Here are 16 crystals with the wurtzite structure, with their width of the top valence band and lattice parameter a as calculated with PBEsol using the unnamed plane-wave code.

\begin{tabular}{lrr}
\hline
crystal & top valence band width (eV) & a (Å) \\
\hline
CdTe & 1.84 & 4.58 \\
MgTe & 1.40 & 4.56 \\
CdSe & 1.75 & 4.30 \\
CuI & 1.46 & 4.19 \\
InP & 2.41 & 4.15 \\
CdS & 1.74 & 4.12 \\
SiGe & 3.48 & 3.90 \\
ZnS & 2.23 & 3.78 \\
BeS & 3.04 & 3.41 \\
BAs & 4.70 & 3.35 \\
ZnO & 1.83 & 3.23 \\
GaN & 2.82 & 3.18 \\
AlN & 2.41 & 3.11 \\
SiC & 3.93 & 3.08 \\
BeO & 2.44 & 2.69 \\
BN & 5.49 & 2.54 \\
\hline
\end{tabular}

Where the lattice parameter a is larger, the width of the top valence band is mostly smaller. BAs and BeO go against this tendency. BAs has the larger lattice parameter a (3.35 Å against 2.69 Å), yet its width of the top valence band is larger than that of BeO: 4.70 eV compared with 2.44 eV. The 3 crystals that contain cadmium have a mean width of the top valence band of 1.78 eV, the others one of 2.90 eV. The width of the top valence band follows no single direction along BN 5.49 eV, AlN 2.41 eV, GaN 2.82 eV, even though just one element moves down its group.